### Computed longitudinal speed of sound, Poisson's ratio and band gap for a set of crystals of three elements

We calculated the longitudinal speed of sound, Poisson's ratio and band gap of 9 crystals of three elements with BLYP, using SIESTA, and collect the results in the table below.

| crystal | longitudinal speed of sound (km/s) | Poisson's ratio | band gap (eV) |
|---|---|---|---|
| B3PN2 (Imm2) | 13.25 | 0.1256 | 1.32 |
| KTaO3 (cubic perovskite) | 7.10 | 0.2239 | 1.98 |
| CaZrP2 (R-3m) | 6.30 | 0.2210 | 0.00 |
| Zn4S3O (P-43m) | 5.50 | 0.2986 | 1.08 |
| Zn2SO (P-4m2) | 5.35 | 0.3303 | 0.62 |
| Zn4SO3 (P-43m) | 5.27 | 0.3312 | 0.58 |
| Sc2PBr3 (P4/mmm) | 4.91 | 0.2586 | 0.00 |
| Sc2PI3 (P4/mmm) | 4.16 | 0.2560 | 0.00 |
| CaZrSb2 (R-3m) | 4.12 | 0.2611 | 0.00 |

A mean band gap of 1.06 eV is found for the 4 crystals that contain oxygen, and one of 0.26 eV for all others. In general, the band gap increases with the longitudinal speed of sound, so that a higher longitudinal speed of sound mostly goes along with a larger band gap. Comparing CaZrP2 and Zn4SO3 shows a deviation from this behaviour, since CaZrP2 combines a higher longitudinal speed of sound (6.30 km/s against 5.27 km/s) with a band gap that is smaller (0.00 eV against 0.58 eV). The band gaps reported here were obtained with BLYP, which usually underestimates measured values.